This brief covers 8 point defects in crystals that contain germanium. The maximum shift of a host atom, outward shift of the neighbours and defect formation energy in the table come from my SevenNet-l3i5 calculations in SevenNet 0.13.0.

| crystal | crystal structure | defect | max. shift of a host atom (Å) | mean outward shift of neighbours (Å) | defect formation energy (eV) |
|---|---|---|---|---|---|
| Ge15Sn | P3m1 | Ge vacancy (site 3 of 15), cell of 47 atoms | 0.6 | -0.397 | 1.6 |
| Si5Ge3 | P3m1 | Ge vacancy (site 2 of 3), cell of 31 atoms | 0.4 | -0.324 | 2.6 |
| Ge3Pb | P-4m2 | Ge-on-Pb antisite, cell of 32 atoms | 0.2 | -0.247 | 0.2 |
| Si3Ge3N8 | C2 | Si vacancy (site 2 of 2), cell of 27 atoms | 0.2 | 0.184 | 10.2 |
| GeSnSeS | R3m | Ge vacancy, cell of 27 atoms | 0.1 | 0.112 | 0.1 |
| Ge2Sn3 | R-3m | Ge-on-Sn antisite (next to 3 Ge and 1 Sn), cell of 30 atoms | 0.1 | -0.134 | 0.1 |
| SiGe | Cm | Si-on-Ge antisite (site 1 of 5), cell of 30 atoms | 0.1 | -0.047 | 0.0 |
| SiGe3 | R-3m | Ge-on-Si antisite, cell of 32 atoms | 0.0 | 0.047 | -0.1 |

The Si vacancy in Si3Ge3N8 has the highest defect formation energy here (10.2 eV), while the Ge-on-Si antisite in SiGe3 has the lowest (-0.1 eV). I see a tendency for a larger maximum shift of a host atom to go with a higher defect formation energy. It is not without exceptions. I note an exception in the Ge vacancy in Ge15Sn and the Si vacancy in Si3Ge3N8. The maximum shift of a host atom is 0.6 Å for the Ge vacancy in Ge15Sn and 0.2 Å for the Si vacancy in Si3Ge3N8, and the defect formation energy is 1.6 eV and 10.2 eV, so the defect formation energy of the Ge vacancy in Ge15Sn is lower. Defect energies are for neutral defects, with atoms exchanged with the pure elements.